Below are 14 crystals that contain oxygen. For each one, Quantum ESPRESSO calculations at the PBE level give the mean nearest-neighbour distance and effective electron mass shown.

| crystal | structure | mean nearest-neighbour distance (Å) | electron mass (mₑ) |
|---|---|---|---|
| BSbO4 | P6_422 | 1.54 | 0.416 |
| GeSnO4 | P-42_1m | 1.95 | 0.175 |
| Ge2CO6 | C222 | 1.55 | 0.487 |
| Cu2PbO2 | C2/c | 1.95 | 0.434 |
| Sc2AlGaO6 | Cm | 1.91 | 0.459 |
| AlInO3 | R3m | 1.95 | 0.260 |
| LiAgI2O6 | P3 | 1.93 | 1.156 |
| ZnSiO3 | C2/m | 1.78 | 0.319 |
| ZrTi2Pb3O9 | P4mm | 2.03 | 0.972 |
| TaSbO5 | Cmmm | 1.92 | 0.260 |
| LaY3Zr4O14 | R-3m | 2.15 | 0.756 |
| Si2GeSnO8 | Pmmm | 1.84 | 0.295 |
| SO2 | P4_32_12 | 1.45 | 6.342 |
| NaTiAgWO6 | R3 | 1.97 | 1.219 |

This set of crystals shows no clear link between mean nearest-neighbour distance and effective electron mass. The effective electron mass ranges from 0.175 mₑ for GeSnO4 up to 6.342 mₑ for SO2.